The table lists the surface energy and work function of 15 films with (101) faces, calculated with PBEsol in VASP.

| crystal | crystal structure | film | surface energy (J/m²) | work function (eV) |
|---|---|---|---|---|
| TlCu2Se2(101) | I4/mmm | 3.7 Å | 0.37 | 5.20 |
| Tl2Au(101) | I4/mcm | 4.4 Å | 0.47 | 3.75 |
| CuO(101) | P4_2/mmc | 7.6 Å | 0.77 | 5.44 |
| BaNi2As2(101) | I4/mmm | 11.6 Å | 0.78 | 4.20 |
| CsFe2As2(101) | I4/mmm | 3.6 Å | 0.92 | 4.07 |
| AgAu(101) | P4/mmm | 11.7 Å | 1.03 | 4.89 |
| TiSb2(101) | I4/mcm | 8.7 Å | 1.08 | 4.16 |
| La2CdPd2(101) | P4/mbm | 5.3 Å | 1.13 | 2.89 |
| NiRuSi4(101) | P4/mmm | 9.5 Å | 1.40 | 5.04 |
| LaRu2P2(101) | I4/mmm | 11.3 Å | 1.76 | 4.69 |
| PdPt(101) | P4/mmm | 13.5 Å | 1.78 | 5.60 |
| AlPt3(101) | I4/mcm | 4.5 Å | 1.96 | 5.34 |
| FePt(101) | P4/mmm | 8.7 Å | 2.12 | 5.14 |
| Hf2Ge(101) | I4/mcm | 10.3 Å | 2.20 | 3.60 |
| Ni2B(101) | I4/mcm | 8.0 Å | 2.66 | 4.96 |

- The surface energy is highest for Ni2B(101) and lowest for TlCu2Se2(101), with values of 2.66 J/m² and 0.37 J/m².
- Knowing the surface energy of a crystal in this table says little about its work function.
- With a surface energy of 0.77 J/m² for CuO(101) and 0.78 J/m² for BaNi2As2(101), the two are close in surface energy, yet their work functions differ clearly: 5.44 eV against 4.20 eV.